### Crystals of space group P3: formation energy, volume per atom and band gap

This table lists the formation energy, volume per atom and band gap of 7 crystals of space group P3, calculated with PBE in GPAW 26.7.0. Mean atomic masses are included for reference. They follow from the formula of each crystal.

```json
[
  {"crystal": "Hf3W2MoN6", "formation energy (eV/atom)": -0.98, "volume per atom (Å³)": 11.7, "band gap (eV)": 0.0, "mean atomic mass (u)": 90.26},
  {"crystal": "Pd6SiGe2", "formation energy (eV/atom)": -0.57, "volume per atom (Å³)": 15.2, "band gap (eV)": 0.0, "mean atomic mass (u)": 90.21},
  {"crystal": "Ge7Sn5", "formation energy (eV/atom)": 0.06, "volume per atom (Å³)": 28.8, "band gap (eV)": 0.0, "mean atomic mass (u)": 91.83},
  {"crystal": "Na3Sc3Ag6AsP5", "formation energy (eV/atom)": -0.55, "volume per atom (Å³)": 18.7, "band gap (eV)": 0.0, "mean atomic mass (u)": 60.05},
  {"crystal": "Ta3NbV2N6", "formation energy (eV/atom)": -1.09, "volume per atom (Å³)": 10.9, "band gap (eV)": 0.0, "mean atomic mass (u)": 68.47},
  {"crystal": "Ta3Nb2VN6", "formation energy (eV/atom)": -1.14, "volume per atom (Å³)": 11.2, "band gap (eV)": 0.0, "mean atomic mass (u)": 71.97},
  {"crystal": "Ge7Pb5", "formation energy (eV/atom)": 0.24, "volume per atom (Å³)": 31.2, "band gap (eV)": 0.0, "mean atomic mass (u)": 128.70}
]
```

As a tendency, the volume per atom is larger for crystals whose formation energy is higher. Ta3NbV2N6 and Ta3Nb2VN6 run against the tendency: with a formation energy of -1.09 eV/atom against -1.14 eV/atom, Ta3NbV2N6 has the higher formation energy, whereas its volume per atom, 10.9 Å³ against 11.2 Å³, is smaller.